The table below lists Poisson's ratio and longitudinal speed of sound for 8 crystals of three elements, calculated with HSE06 in the unnamed code. Unlike the other columns, the mean atomic mass was not calculated but derived from the formula.

```
crystal   structure  Poisson's ratio  longitudinal speed of sound (km/s)  mean atomic mass (u)
V6CoRh         Pm-3           0.2821                               7.341                    58
Hf3TiO8        Immm           0.2907                               6.769                    59
AlRu3Mo2     P4/mmm           0.3011                               6.635                    87
Ta2AlRu3     P4/mmm           0.3150                               5.595                   115
VPdPt          Pmmm           0.3250                               5.234                   117
TaAlCu2      P4/mmm           0.2844                               5.090                    84
Zn2SeO        P-4m2           0.3353                               4.939                    56
TiTaW2      Heusler           0.3795                               4.515                   149
```

Of all entries, TiTaW2 has the highest Poisson's ratio (0.3795) and V6CoRh the lowest (0.2821). The data indicate that a lower Poisson's ratio is usually found alongside a higher longitudinal speed of sound. One departure from this concerns AlRu3Mo2 and TaAlCu2. Although the longitudinal speed of sound of AlRu3Mo2 is higher, at 6.635 km/s against 5.090 km/s, its Poisson's ratio is higher, at 0.3011 against 0.2844.